**Table of effective electron mass and band gap for crystals of four elements**

The following entries cover 6 crystals of four elements. Their effective electron mass and band gap are calculated values, obtained with rev-vdW-DF2 in CP2K 2026.2. Before these calculations, the structures were relaxed with LDA. Unlike the other columns, the mean atomic mass comes from the formula rather than from the calculations.

| crystal | structure | electron mass (mₑ) | mean atomic mass (u) | band gap (eV) |
|---|---|---|---|---|
| ScZnInO4 | R3m | 0.3 | 41.3 | 1.9 |
| Cs2NaYF6 | Fm-3m | 0.4 | 49.2 | 7.7 |
| Cs2LiYF6 | Fm-3m | 0.4 | 47.6 | 8.1 |
| Cs2RbYF6 | Fm-3m | 0.5 | 55.4 | 6.6 |
| Cs2KYF6 | Fm-3m | 0.5 | 50.8 | 7.1 |
| Cs2YAgF6 | Fm-3m | 0.5 | 57.7 | 3.3 |

No crystal in the table exceeds the band gap of Cs2LiYF6, which is 8.1 eV, and none falls below that of ScZnInO4, which is 1.9 eV. Across the table, the mean atomic mass does not follow the band gap in any evident way. Such calculations leave open whether each of these crystals can be made, and some of them exist only on paper.